**Formation energy and density of states near the Fermi level for a set of crystals that contain niobium**

Using GPAW 26.7.0 with r2SCAN, the formation energy and density of states near the Fermi level were calculated for 11 crystals that contain niobium, and the table below gives the values. As for the mean atomic mass, it follows from the formula rather than from the calculations.

\begin{tabular}{lrrr}
\hline
crystal & mean atomic mass (u) & formation energy (eV/atom) & DOS within 0.2 eV of the Fermi level (states/eV per atom) \\
\hline
TaNbP2 (P4/mmm) & 84 & -0.6096 & 0.7 \\
NbMo3 (R-3m) & 95 & -0.0784 & 0.5 \\
Nb2GaC (P6\_3/mmc) & 67 & -0.6495 & 0.4 \\
Ta2Nb3N5 (C2/m) & 71 & -1.0770 & 0.4 \\
Ta3NbN5 (Cm) & 78 & -1.2629 & 0.2 \\
Zr2NbN3 (P-6) & 53 & -1.5212 & 0.6 \\
TiNbN2 (Pmm2) & 42 & -1.4267 & 0.6 \\
Nb3AlAgMo3 (Pmm2) & 88 & 0.0324 & 1.0 \\
TaNb2N3 (Immm) & 68 & -1.0792 & 0.4 \\
NbAlCo2 (Heusler) & 59 & -0.4772 & 0.2 \\
NbW3 (Ama2) & 161 & 0.0806 & 0.6 \\
\hline
\end{tabular}

With 0.0806 eV/atom, NbW3 shows the highest formation energy of the set, whereas Zr2NbN3, at -1.5212 eV/atom, shows the lowest formation energy. In most cases, a crystal with a higher mean atomic mass also has a higher formation energy. Against this trend, Ta3NbN5 has a higher mean atomic mass than NbAlCo2 (78 u and 59 u), but a formation energy that is lower, -1.2629 eV/atom as opposed to -0.4772 eV/atom. Averaged over the 5 crystals that contain nitrogen, the formation energy is -1.2734 eV/atom. For the remaining crystals the mean is -0.2836 eV/atom.